## Results of a calculation of shear modulus and longitudinal speed of sound for crystals that contain gallium

For this numerical experiment the shear modulus and longitudinal speed of sound of 13 crystals that contain gallium were calculated with PET-OMat-S, using UPET 0.3.1, and the results are collected in the following table.

| crystal | shear modulus (GPa) | longitudinal speed of sound (km/s) |
|---|---|---|
| LaMn4Ga8 (I4/mmm) | 48.9 | 4.388 |
| ScAl3Ga4N8 (Pm) | 94.0 | 8.006 |
| GaInAg2Te4 (Ama2) | 11.6 | 3.028 |
| Al2Ga2SbAs2P (Aem2) | 37.3 | 5.126 |
| Li2AlGaO4 (Pmn2_1) | 53.1 | 6.963 |
| Sc3GaN4 (P4/mmm) | 135.1 | 8.752 |
| Ga2B2Sb3P (Fmm2) | 41.7 | 4.883 |
| Al2Ga4As5N (Pm) | 40.9 | 5.100 |
| Cr4AlGa (P4/nmm) | 90.8 | 5.805 |
| Ga2MoB2 (Imm2) | 48.0 | 5.584 |
| GaNiCu (P3m1) | 37.6 | 4.614 |
| Al2Ga4As3P3 (Cm) | 43.0 | 5.594 |
| GaIn2SbP2 (Imm2) | 30.8 | 4.397 |

Crystals with a higher longitudinal speed of sound tend to have a higher shear modulus as well, although the trend is not strict. An exception to the trend appears when Al2Ga2SbAs2P is compared with LaMn4Ga8. The longitudinal speed of sound of Al2Ga2SbAs2P, 5.126 km/s, is higher than that of LaMn4Ga8, 4.388 km/s, and still its shear modulus is lower, 37.3 GPa against 48.9 GPa. Of all the crystals listed, Sc3GaN4 shows the highest longitudinal speed of sound (8.752 km/s) and GaInAg2Te4 the lowest (3.028 km/s). The calculations leave open whether each crystal can be made in practice, and some of them exist only on paper.